Each row below is one of 14 films that contain yttrium, with its ionisation energy and band gap as calculated by CP2K using PBE.

| crystal | crystal structure | film | ionisation energy (eV) | band gap (eV) |
|---|---|---|---|---|
| YF3(010) | Pnma | 3.5 Å | 9.27 | 6.812 |
| YTaO4(010) | P2/c | 11.1 Å | 7.62 | 4.123 |
| YNbO4(001) | P2/c | 5.3 Å | 7.31 | 4.113 |
| YAlO3(11-20) | R-3c | 5.3 Å | 6.37 | 3.975 |
| Y2ScNbO7(010) | Cm | 14.4 Å | 5.48 | 3.737 |
| Y2SO2(11-20) | P-3m1 | 3.8 Å | 5.09 | 2.697 |
| LaYO3(11-20) | P3m1 | 5.7 Å | 3.77 | 2.476 |
| YCuO2(11-20) | R-3m | 3.5 Å | 4.90 | 2.468 |
| KYC4(010) | C2/m | 9.7 Å | 5.37 | 2.434 |
| LuYSe2F2(11-20) | R-3m | 6.1 Å | 4.79 | 1.895 |
| YScAlInN4(010) | Cm | 3.5 Å | 4.06 | 1.615 |
| YCuTeO(11-20) | P3m1 | 6.0 Å | 4.13 | 1.371 |
| YScInN3(010) | Imm2 | 7.1 Å | 3.95 | 1.189 |
| LaY4N5(11-20) | R-3m | 7.0 Å | 2.70 | 0.957 |

There is a general trend in the table for the ionisation energy to be higher where the band gap is larger. The trend does not hold for LaYO3(11-20) and LuYSe2F2(11-20). LaYO3(11-20) has a larger band gap than LuYSe2F2(11-20) (2.476 eV and 1.895 eV). Its ionisation energy of 3.77 eV is still lower than the 4.79 eV of LuYSe2F2(11-20).